Surface energy and density of states near the Fermi level of films that contain nickel

The table lists the surface energy and density of states near the Fermi level of 11 films that contain nickel, which we calculate with PBE in GPAW 26.7.0.

```
crystal,crystal structure,film,surface energy (J/m²),DOS within 0.2 eV of the Fermi level (states/eV per atom)
MnAlNi(11-20),P6_3/mmc,4.1 Å,1.84,1.058
TiNiSi(100),P4/nmm,5.4 Å,2.34,1.014
NiRu(10-10),R-3m,5.3 Å,2.50,2.015
Fe2CoNiB2(110),Fmm2,3.6 Å,2.34,0.840
NiPdSiGe(010),Pmn2_1,17.2 Å,1.28,0.425
NiIr(110),P4/mmm,3.8 Å,2.56,1.782
AlNi2Sb(110),Pmm2,4.8 Å,0.61,0.697
Hf2NiRu(110),Heusler,6.8 Å,1.75,0.842
CoNiSiGe(010),P2_1/m,6.5 Å,1.77,0.658
Al3NiRu(110),I4mm,4.4 Å,1.60,0.560
NiCuAgSn(100),Pmn2_1,4.5 Å,0.82,0.555
```

The surface energy ranges from 0.61 J/m² for AlNi2Sb(110) to 2.56 J/m² for NiIr(110). Crystals with a higher surface energy tend to have a higher density of states near the Fermi level as well, although the trend is not strict. NiPdSiGe(010) departs from this trend: its surface energy is higher than that of AlNi2Sb(110) (1.28 J/m² against 0.61 J/m²), yet its density of states near the Fermi level is lower (0.425 states/eV per atom against 0.697 states/eV per atom). The 3 crystals that contain aluminium have a mean surface energy of 1.35 J/m², and the others one of 1.92 J/m².